## Table of maximum atomic spin moment, surface energy and work function for films with (11-20) faces

The table below lists the maximum atomic spin moment, surface energy and work function of 7 films with (11-20) faces, which we calculate with PBE in GPAW.

```
crystal         crystal structure   film  max. spin moment of an atom (μB)  surface energy (J/m²)  work function (eV)
AlCo(11-20)                  R-3m  4.1 Å                             1.306                  1.905               4.111
AlCoAg(11-20)                P3m1  4.2 Å                             1.625                  1.249               4.242
CoNiRu(11-20)                P3m1  5.2 Å                             1.814                  2.399               4.457
CoCu(11-20)               WC type  5.0 Å                             1.877                  1.914               4.415
CrSi(11-20)              P6_3/mmc  4.2 Å                             2.126                  0.880               4.854
CrSb(11-20)             NiAs type  6.0 Å                             3.124                  1.086               4.460
MnCrTe2(11-20)                R3m  4.4 Å                             4.097                  0.274               4.538
```

CrSi(11-20) shows the largest work function in the table, at 4.854 eV, while AlCo(11-20) has the smallest, at 4.111 eV. The table shows a tendency for maximum atomic spin moment and work function to rise together. One departure is seen for CoCu(11-20), whose maximum atomic spin moment of 1.877 μB is larger than the 1.814 μB of CoNiRu(11-20), while its work function of 4.415 eV is smaller than the 4.457 eV of CoNiRu(11-20). On average, the work function comes to 4.617 eV for the 3 crystals that contain chromium and to 4.306 eV for the rest.